## Volume per atom and density of crystals that contain sulfur

For 14 crystals that contain sulfur I computed the volume per atom and density using PET-OMat-S as implemented in UPET. The values are collected below. The mean atomic mass is not a result of the calculations. It follows directly from the formula.

| crystal | volume per atom (Å³) | density (g/cm³) | mean atomic mass (u) |
|---|---|---|---|
| CrS2 (I-42d) | 24.002 | 2.68 | 38.71 |
| RbCr5S8 (C2/m) | 19.177 | 3.72 | 42.99 |
| Mg2Zn3SnSe3S3 (P31m) | 24.790 | 3.89 | 58.05 |
| ZrZnCu2S4 (I-42m) | 20.219 | 4.23 | 51.49 |
| CdS (R3m) | 26.159 | 4.59 | 72.23 |
| BaCrTeS (Pmm2) | 29.469 | 4.92 | 87.25 |
| Ga2Ag2TeS3 (C2) | 24.265 | 4.95 | 72.37 |
| GaIn2S3 (Immm) | 22.006 | 4.97 | 65.92 |
| La2MnNiS6 (Fm-3m) | 19.409 | 4.99 | 58.38 |
| Cd5Hg2TeS6 (R3m) | 27.697 | 5.50 | 91.66 |
| CrMoGe2S2 (P2/m) | 17.630 | 5.61 | 59.55 |
| CdHgSeS (P222_1) | 28.418 | 6.19 | 106.01 |
| Co3Ge2SeS (R3m) | 14.474 | 7.10 | 61.87 |
| Pb3Se2S (Immm) | 29.041 | 7.73 | 135.27 |

Pb3Se2S has the highest density in the table, 7.73 g/cm³, and CrS2 the lowest, 2.68 g/cm³. Where the density is higher, the mean atomic mass tends to be higher too, with some exceptions. An exception I find is CrMoGe2S2, whose density (5.61 g/cm³) is higher than that of BaCrTeS (4.92 g/cm³) while its mean atomic mass (59.55 u) is lower than that of BaCrTeS (87.25 u). Although the atoms of BaCrTeS are heavier than those of CrMoGe2S2, BaCrTeS is the less dense crystal. Its volume per atom, 29.469 Å³, is large enough compared with 17.630 Å³ to outweigh the extra mass. Averaged over the 4 crystals that contain selenium, the density is 6.23 g/cm³. For the rest it is 4.62 g/cm³.

These results say nothing about whether each crystal can actually be made, and some exist only on paper.